This exercise uses 7 films with (100) faces. Their band gap, electron affinity and ionisation energy come from calculations with WC in SIESTA. The structures used here come from an earlier relaxation with PBEsol.

```
crystal,crystal structure,film,band gap (eV),electron affinity (eV),ionisation energy (eV)
BaCa2As2(100),Cmc2_1,9.3 Å,0.622,1.967,2.589
Al2O3(100),C2/m,22.9 Å,4.214,2.686,6.900
MgSiO3(100),C2/m,5.2 Å,2.832,3.555,6.386
BiSbSe3(100),Pnma,17.4 Å,0.972,4.298,5.270
MgGeO3(100),C2/m,21.3 Å,1.929,4.552,6.481
Ga2InN3(100),Cmc2_1,5.0 Å,1.214,4.676,5.891
PdSeS(100),Pca2_1,5.8 Å,0.720,4.734,5.454
```

Al2O3(100) has the largest band gap in the table, 4.214 eV. The smallest band gap belongs to BaCa2As2(100), with 0.622 eV. Sort the crystals by ionisation energy. The band gap then mostly grows as well. So a higher ionisation energy tends to mean a larger band gap. MgGeO3(100) has a higher ionisation energy than MgSiO3(100) (6.481 eV against 6.386 eV). Yet its band gap is smaller: 1.929 eV against 2.832 eV. Take the 3 crystals that contain oxygen. Their band gap is 2.992 eV on average. The remaining crystals average 0.882 eV.